Point defects in crystals that contain aluminium: change in volume per atom, maximum gap near the Fermi level and substitution energy

Listed here are 8 point defects in crystals that contain aluminium with their change in volume per atom, maximum gap near the Fermi level and substitution energy. The values come from calculations with PBEsol, run in the unnamed plane-wave code.

| crystal | crystal structure | defect | change in volume (%) | max. gap near the Fermi level (eV) | substitution energy (eV) |
|---|---|---|---|---|---|
| AlGa5P6 | C222 | Si-doped, cell of 24 atoms | 0.68 | 1.106 | 1.748 |
| Al6GaP7 | Cm | Hg-doped, cell of 42 atoms | 0.77 | 1.338 | 2.298 |
| GaAlP2 | Pmc2_1 | Ge-doped, cell of 32 atoms | 0.82 | 1.053 | 2.042 |
| AlAgO2 | Pna2_1 | Pb-doped, cell of 32 atoms | 4.32 | 1.120 | 6.343 |
| AlN | zinc blende | Se-doped, cell of 54 atoms | 2.93 | 2.813 | 4.878 |
| Sc2Al2InN5 | R3m | Zn-doped, cell of 40 atoms | −1.13 | 0.817 | 0.557 |
| AlCuSe2 | I-42d | Br-doped, cell of 32 atoms | 1.52 | 0.594 | 1.588 |
| Al3InN4 | P3m1 | Si-doped, cell of 32 atoms | −0.52 | 1.172 | 1.397 |

The change in volume per atom and the substitution energy mostly rise together in this table. Br-doped AlCuSe2 runs against this tendency: its change in volume per atom of 1.52 % is larger than that of Hg-doped Al6GaP7 (0.77 %), yet its substitution energy, 1.588 eV, is lower than the 2.298 eV of Hg-doped Al6GaP7. In this set the change in volume per atom is largest for Pb-doped AlAgO2 (4.32 %) and smallest for Zn-doped Sc2Al2InN5 (−1.13 %).

Neutral defects are assumed throughout, with energies for atoms exchanged with the pure elements.